Table of electron affinity, ionisation energy and mean nearest-neighbour distance for films with (110) faces that contain tellurium

The table lists electron affinity, ionisation energy and mean nearest-neighbour distance for 7 films with (110) faces that contain tellurium, calculated at the PBE level with SIESTA.

| crystal | crystal structure | film | electron affinity (eV) | ionisation energy (eV) | mean nearest-neighbour distance (Å) |
|---|---|---|---|---|---|
| K4Na2Te3(110) | – | 8 Å, K at the surface | 1.1 | 3.212 | 3.2257 |
| BaTe(110) | rock salt | 19.7 Å | 1.8 | 3.678 | 3.4633 |
| Pb2TeS(110) | P4/mmm | 12.6 Å | 3.8 | 4.557 | 2.9541 |
| Na2Li4Te3(110) | – | 8 Å, Li at the surface | 2.8 | 4.879 | 3.0245 |
| AlCuTe2(110) | I-42d | 8.6 Å | 3.9 | 4.916 | 2.6023 |
| ZnTe(110) | zinc blende | 15.3 Å | 3.7 | 5.242 | 2.6808 |
| Hf3Sn3Te2S10(110) | – | 8 Å, Te at the surface | 5.3 | 5.439 | 2.5149 |

The electron affinities span 1.1 eV (K4Na2Te3(110)) to 5.3 eV (Hf3Sn3Te2S10(110)). Crystals with a larger mean nearest-neighbour distance mostly have a smaller electron affinity, though not without exception. BaTe(110) and K4Na2Te3(110) go against this tendency: BaTe(110) has the larger mean nearest-neighbour distance (3.4633 Å against 3.2257 Å), yet its electron affinity is larger (1.8 eV against 1.1 eV).